Results for crystals that contain antimony: minimum optical phonon frequency and density

Using UPET 0.3.1, the minimum optical phonon frequency and density of 11 crystals that contain antimony were calculated with PET-MAD-S 1.6. The results are tabulated below.

| crystal | structure | min. optical phonon at Γ (cm⁻¹) | density (g/cm³) |
|---|---|---|---|
| NaSbF4 | R-3m | -135.1 | 4.32 |
| Al3In3Sb5As | P3m1 | 25.6 | 4.95 |
| Ga6SbPS4 | C2/m | -37.3 | 5.17 |
| Ga3SbPN | P3m1 | 53.8 | 5.30 |
| B3SbAsN | P3m1 | -139.5 | 5.30 |
| Al2Ga4Sb3N3 | Cm | -51.1 | 5.60 |
| AlIn2Sb2N | C2/m | 15.3 | 5.77 |
| Zn2Pb2SbAsP2 | P1 | 53.0 | 6.28 |
| AlIn4SbN6 | P3m1 | -38.6 | 6.34 |
| Ta3SbO10 | Pmm2 | -43.5 | 7.11 |
| InPb2SbO6 | P4/mmm | -122.6 | 8.99 |

No clear relation between the density and the minimum optical phonon frequency is seen in this table. Values of minimum optical phonon frequency of 53.0 cm⁻¹ for Zn2Pb2SbAsP2 and -38.6 cm⁻¹ for AlIn4SbN6 are found, despite nearly equal values of density of 6.28 g/cm³ and 6.34 g/cm³. A negative value in the table below is to be read as an imaginary phonon frequency. Any such value shows that the structure, as given, is not stable.